# A look at density of states near the Fermi level and work function in films that contain molybdenum

For 8 films that contain molybdenum, the density of states near the Fermi level and work function listed here come from calculations with PW91, carried out in SIESTA 5.4.2. The structures themselves were not optimized in this step but had already been relaxed with PBEsol.

| crystal | crystal structure | film | DOS within 0.2 eV of the Fermi level (states/eV per atom) | work function (eV) |
|---|---|---|---|---|
| WMoO4(100) | Cmmm | 13.9 Å | 0.4 | 5.42 |
| WMoSi3Ge(110) | P4mm | 4.6 Å | 0.7 | 4.39 |
| IrMo(11-20) | WC type | 8.3 Å | 1.1 | 4.19 |
| MoB(001) | Cmcm | 6.1 Å | 0.7 | 4.15 |
| NbMoN2(11-20) | P-6m2 | 8.8 Å | 0.4 | 3.88 |
| MoGe2(001) | Pnma | 8.5 Å | 0.5 | 3.73 |
| WMo(100) | Cmmm | 9.4 Å | 1.0 | 3.46 |
| W3Mo2(001) | C2/m | 14.9 Å | 0.7 | 3.45 |

Close as IrMo(11-20) and MoB(001) are in work function (4.19 eV and 4.15 eV), they stand well apart in density of states near the Fermi level: 1.1 states/eV per atom for IrMo(11-20), 0.7 states/eV per atom for MoB(001). The work function and the density of states near the Fermi level show no clear connection in this table.